Set: 10 crystals that contain silicon. Quantities: longitudinal speed of sound and shear modulus. Source: PET-MAD-S 1.6 calculations in UPET 0.3.1.

\begin{tabular}{lrrr}
\hline
crystal & structure & longitudinal speed of sound (km/s) & shear modulus (GPa) \\
\hline
MoSiC2 & R3m & 8.2 & 108 \\
Si2GeSnC2 & P3m1 & 6.8 & 77 \\
W2MoSi3Ge3 & Cm & 6.2 & 152 \\
Si4Ge5Sn & I-4m2 & 5.4 & 41 \\
Ru4Si3Ge & R3 & 5.4 & 69 \\
BaCaSi4 & C222\_1 & 5.2 & 28 \\
Li2CdSiS4 & I-42m & 5.0 & 20 \\
TaSi4Ge4C & R3m & 5.0 & 34 \\
Si2Ge3Pb & Imm2 & 4.5 & 36 \\
CdSiAs2 & R3m & 4.3 & 23 \\
\hline
\end{tabular}

Top of the range in shear modulus: W2MoSi3Ge3, 152 GPa. Bottom: Li2CdSiS4, 20 GPa. In most cases, where the shear modulus is higher, the longitudinal speed of sound is higher. Si2Ge3Pb goes against this. Its shear modulus is higher than that of BaCaSi4 (36 GPa against 28 GPa). Yet its longitudinal speed of sound is lower (4.5 km/s against 5.2 km/s).